**Films with (100) faces that contain palladium: maximum atomic spin moment and density of states near the Fermi level**

Calculated values of maximum atomic spin moment and density of states near the Fermi level are tabulated for 9 films with (100) faces that contain palladium. The method is PBEsol and the program GPAW.

```
crystal	crystal structure	film	max. spin moment of an atom (μB)	DOS within 0.2 eV of the Fermi level (states/eV per atom)
Ni3Pd(100)	Pmmn	8.3 Å	0.791	1.940
Ni2Pd(100)	Immm	3.9 Å	0.877	1.752
Ni3CuPd2(100)	–	13 Å, Cu at the surface	0.820	1.434
Co6Pd(100)	C2/m	11.8 Å	1.970	1.162
FeNi2Pd2Pt(100)	C2	8.7 Å	3.083	1.134
CoPd(100)	–	8 Å, Pd at the surface	2.050	1.077
Co3CuPd2(100)	–	8 Å, Cu at the surface	2.003	1.073
VPd3(100)	I4/mmm	7.6 Å	1.236	1.012
Fe2PdPt(100)	I4/mmm	5.7 Å	3.069	0.889
```

On the whole, the maximum atomic spin moment is smaller where the density of states near the Fermi level is higher. FeNi2Pd2Pt(100) and VPd3(100) go against this: FeNi2Pd2Pt(100) has the higher density of states near the Fermi level (1.134 states/eV per atom against 1.012 states/eV per atom), yet its maximum atomic spin moment is larger (3.083 μB against 1.236 μB). Of all the entries, FeNi2Pd2Pt(100) has the largest maximum atomic spin moment, at 3.083 μB. The smallest is that of Ni3Pd(100), at 0.791 μB.